Calculations with LDA in GPAW 26.7.0 provided the Poisson's ratio, shear modulus and formation energy of the 11 crystals of space group P-6m2 in the table.

```
crystal  Poisson's ratio  shear modulus (GPa)  formation energy (eV/atom)
NaNbSeS            0.239                51.65                       -1.26
MoTeSe             0.192                39.87                       -0.50
BaNaAs             0.318                14.12                       -0.75
Y4AsPS3            0.304                34.26                       -1.73
Al3Rh              0.371                32.05                       -0.39
CaScGeH            0.305                28.48                       -0.64
WMoTe4             0.171                38.70                       -0.22
Y4As2S3            0.303                33.50                       -1.74
BaAgAs             0.263                33.06                       -0.79
BaPdAs             0.330                28.36                       -0.94
BaScGeH            0.265                30.55                       -0.65
```

Of the crystals in the table, Al3Rh has the highest Poisson's ratio (0.371) and WMoTe4 the lowest Poisson's ratio (0.171). The Poisson's ratio tends to decrease as the shear modulus increases: crystals whose shear modulus is higher mostly have a lower Poisson's ratio. NaNbSeS and WMoTe4 do not follow this trend. NaNbSeS has the higher shear modulus (51.65 GPa against 38.70 GPa), but its Poisson's ratio is higher (0.239 against 0.171).